**Calculated mean nearest-neighbour distance, band gap and formation energy of crystals that contain hafnium**

The following table gives calculated values for 14 crystals that contain hafnium. The mean nearest-neighbour distance, band gap and formation energy were computed with MS0, and all runs were performed with VASP 6.6.1.

| crystal | mean nearest-neighbour distance (Å) | band gap (eV) | formation energy (eV/atom) |
|---|---|---|---|
| HfTiGe (P4/nmm) | 2.6436 | 0.0 | -0.459 |
| Hf4CN3 (Cmmm) | 2.2537 | 0.0 | -1.620 |
| HfNiSi4 (R-3m) | 2.3782 | 0.0 | -0.184 |
| Hf2GaC (P6_3/mmc) | 2.4180 | 0.0 | -0.779 |
| HfIrAs (half-Heusler) | 2.6200 | 0.0 | -0.960 |
| HfRu2Si2 (I4/mmm) | 2.4668 | 0.0 | -0.657 |
| HfNi2Si2 (I4/mmm) | 2.3637 | 0.0 | -0.642 |
| HfTi3Se8 (P1) | 2.5712 | 0.4 | -1.063 |
| HfTiSe4 (P2_1) | 2.5942 | 0.5 | -1.117 |
| HfInAu (half-Heusler) | 2.7620 | 0.5 | -0.613 |
| HfSe2 (P2_1/c) | 2.6488 | 0.8 | -1.240 |
| ZrHfN2O (I4mm) | 2.0176 | 2.1 | -2.346 |
| Hf2N2O (I4/mmm) | 2.0106 | 2.2 | -2.373 |
| Zr3HfO8 (I-42m) | 2.0520 | 4.8 | -3.689 |

- Where the band gap is larger, the formation energy is usually lower.
- HfInAu and Hf4CN3 form an exception: the larger band gap belongs to HfInAu (0.5 eV, compared with 0.0 eV), whereas its formation energy (-0.613 eV/atom) is higher than that of Hf4CN3 (-1.620 eV/atom).
- The highest formation energy in the table belongs to HfNiSi4 (-0.184 eV/atom), the lowest to Zr3HfO8 (-3.689 eV/atom).
- For the 3 entries that contain oxygen, the mean formation energy amounts to -2.803 eV/atom, as against -0.849 eV/atom for the remainder.